# Elastic constant C13, elastic constant C11 and volume per atom in a set of crystals that contain osmium

For 13 crystals that contain osmium, the elastic constant C13, elastic constant C11 and volume per atom were calculated with PET-OMAD-S using UPET, and the results are collected in the table below. Some of the crystals considered exist only on paper, and calculations of this type give no indication of whether all of them can be made.

```
crystal            C13 (GPa)  C11 (GPa)  volume per atom (Å³)
Zn4GaAuOs2 (R-3m)      108.6     244.54                  14.0
LiOsO3 (R3c)           128.2     257.06                   9.7
MgZrOs2C4 (P4mm)       161.8     328.19                  11.9
LaOs2Si2 (I4/mmm)       94.0     247.94                  17.6
Zn4GaHgOs2 (R-3m)      106.2     227.73                  14.4
OsO2 (rutile)          217.9     307.91                  10.5
Al2Os (I4/mmm)         125.5     286.22                  13.8
In3Os (P4_2/mnm)        78.0     183.83                  22.2
MgZn4GaOs2 (R-3m)       79.8     232.42                  14.0
ScOs2 (P6_3/mmc)       191.2     342.58                  16.3
Zn4GaCdOs2 (R-3m)       96.3     233.24                  14.3
OsB2 (P6_3/mmc)        218.7     434.56                   8.9
ZrOs2 (P6_3/mmc)       201.5     388.04                  16.5
```

The elastic constant C13 ranges from 78.0 GPa for In3Os up to 218.7 GPa for OsB2. Crystals with a higher elastic constant C13 tend, on the whole, to have a higher elastic constant C11 as well. An exception is Zn4GaHgOs2 compared with LaOs2Si2: although the elastic constant C13 of Zn4GaHgOs2 is higher (106.2 GPa against 94.0 GPa), its elastic constant C11 is lower (227.73 GPa against 247.94 GPa). Splitting the table, the 4 entries that contain zinc average 97.7 GPa in elastic constant C13, compared with 157.4 GPa for the others. A near match in elastic constant C13, 217.9 GPa for OsO2 and 218.7 GPa for OsB2, does not carry over to the elastic constant C11, which is 307.91 GPa and 434.56 GPa respectively.